Computed density and Poisson's ratio for crystals of space group P3m1 that contain phosphorus

For 15 crystals of space group P3m1 that contain phosphorus, the density and Poisson's ratio were calculated with PET-OMAD-S using UPET 0.3.1, and the results are collected in the table below. Calculations of this kind do not establish whether all of these crystals can be synthesised, and some of them exist only on paper.

```
crystal    density (g/cm³)  Poisson's ratio
Al5BPN5               3.17            0.244
Ga3SbAsP              5.12            0.268
InB2SbP2              4.97            0.274
Al2InAs2P             4.08            0.281
Y3Sc2InP6             4.44            0.287
Al2GaPN2              3.72            0.289
In3As2P               5.33            0.294
Al3SbP2               3.18            0.295
GaIn2As2P             5.22            0.296
Ga2InSbP2             4.99            0.296
AlTlAsP               5.64            0.311
Al2PN                 2.74            0.322
Cd2PI                 5.13            0.328
GaInSbP3              4.52            0.375
LuAlP2                4.54            0.393
```

The Poisson's ratio ranges from 0.244 for Al5BPN5 to 0.393 for LuAlP2. There is no evident relation in this table between the Poisson's ratio of a crystal and its density. A similar Poisson's ratio, 0.295 for Al3SbP2 and 0.296 for Ga2InSbP2, does not imply a similar density: the values are 3.18 g/cm³ and 4.99 g/cm³.